# Values of minimum direct gap and elastic constant C33 calculated for crystals that contain sulfur

For 10 crystals that contain sulfur, the minimum direct gap and elastic constant C33 were calculated with PBE+D3(BJ). The calculations were performed with the unnamed code, and the results are collected in the table.

```
crystal,minimum direct gap (eV),C33 (GPa)
Hf4SeS7 (P3m1),0.89,42
Zr2SeS3 (P3m1),1.01,46
ScSbTe2S (R3m),1.09,50
Al4Te2SeS (P3m1),1.19,33
Ga2SeS (P-3m1),1.21,38
PtSnS4 (P-3m1),1.30,30
Hf2SeS3 (P3m1),1.34,44
WMoS4 (P-6m2),1.54,64
GaS (P6_3/mmc),1.65,39
MoSeS (R3m),1.67,59
```

For the crystals in the table, the minimum direct gap gives no clear indication of the elastic constant C33. With 64 GPa, WMoS4 has the highest elastic constant C33 of all crystals in the table, whereas the elastic constant C33 of PtSnS4 is lowest, at 30 GPa. For GaS and MoSeS, nearly identical minimum direct gaps (1.65 eV vs 1.67 eV) are accompanied by distinctly different elastic constants C33 (39 GPa vs 59 GPa).